**Calculated mean nearest-neighbour distance and formation energy of crystals of space group Pm**

I calculated the mean nearest-neighbour distance and formation energy of 11 crystals of space group Pm with r2SCAN, using GPAW 26.7.0, and collect the results in the table below. Unlike the other columns, the mean atomic mass is not a result of the calculations but is fixed by the formula.

```
crystal	mean nearest-neighbour distance (Å)	mean atomic mass (u)	formation energy (eV/atom)
Cd8Te5Se3	2.720	110.9	-0.62
In4Sb2AsP	2.650	101.1	-0.28
PdPtSiGe	2.448	100.6	-0.52
ZnSnTeSe	2.533	97.7	-0.39
GaInSbAs	2.578	95.3	-0.29
Ti2TaPd3SiGe2	2.519	85.5	-0.65
Co3PtSi2Sn2	2.341	83.2	-0.10
Zr3WSi2Ge2	2.586	82.4	-0.56
AlGa4In3As8	2.489	78.1	-0.42
ZrNi2PtSi4	2.366	64.5	-0.51
K2PH4N	1.616	15.9	-0.37
```

On the whole, the mean atomic mass rises with the mean nearest-neighbour distance: where the mean nearest-neighbour distance is larger, the mean atomic mass is mostly higher too. I find a departure from this tendency in Zr3WSi2Ge2 and PdPtSiGe. The mean nearest-neighbour distance is 2.586 Å for Zr3WSi2Ge2 and 2.448 Å for PdPtSiGe, so it is larger for Zr3WSi2Ge2, yet the mean atomic mass of Zr3WSi2Ge2, 82.4 u, is lower than the 100.6 u of PdPtSiGe. At 2.720 Å, the mean nearest-neighbour distance of Cd8Te5Se3 is the largest in the table. The smallest mean nearest-neighbour distance, 1.616 Å, belongs to K2PH4N.